Volume per atom and density across crystals of two elements, computed values

This report covers 15 crystals of two elements. Their volume per atom and density were obtained from revPBE+D3(BJ) calculations carried out with VASP. The mean atomic mass is not a calculated property here. It is taken straight from the composition given by the formula.

| crystal | volume per atom (Å³) | density (g/cm³) | mean atomic mass (u) |
|---|---|---|---|
| SiO2 (P4_12_12) | 13.1 | 2.5 | 20.03 |
| SiO (CsCl type) | 10.7 | 3.4 | 22.04 |
| BAs (Pmmm) | 14.4 | 5.0 | 42.87 |
| MoSi2 (P6_222) | 12.8 | 6.6 | 50.71 |
| WO3 (P4/nmm) | 14.3 | 6.7 | 57.96 |
| In3As (Cu3Au type) | 23.8 | 7.3 | 104.85 |
| PbF2 (fluorite) | 17.9 | 7.6 | 81.73 |
| TaS2 (CdI2 type) | 17.7 | 7.6 | 81.69 |
| PbS (WC type) | 26.0 | 7.6 | 119.63 |
| MoTe2 (P6_3/mmc) | 23.1 | 8.4 | 117.05 |
| TaSi2 (P6_422) | 13.9 | 9.4 | 79.04 |
| HfO2 (P4_2/nmc) | 11.0 | 10.6 | 70.16 |
| TlBi2 (P6/mmm) | 30.4 | 11.3 | 207.45 |
| HfB2 (P6/mmm) | 9.6 | 11.5 | 66.70 |
| FePt (P4/mmm) | 13.4 | 15.5 | 125.46 |

In the volume per atom column the two ends are TlBi2 and HfB2: TlBi2 has the largest volume per atom with 30.4 Å³, and HfB2 the smallest volume per atom with 9.6 Å³. Most crystals with a higher mean atomic mass also show a larger volume per atom, but this holds as a tendency rather than a rule. The tendency does not hold for HfO2 and BAs. The mean atomic mass of HfO2 is higher, 70.16 u compared with 42.87 u, but its volume per atom, 11.0 Å³, is smaller than that of BAs, 14.4 Å³. Averaged over the 4 crystals that contain oxygen, the volume per atom is 12.3 Å³. For the remaining crystals the average is 18.5 Å³.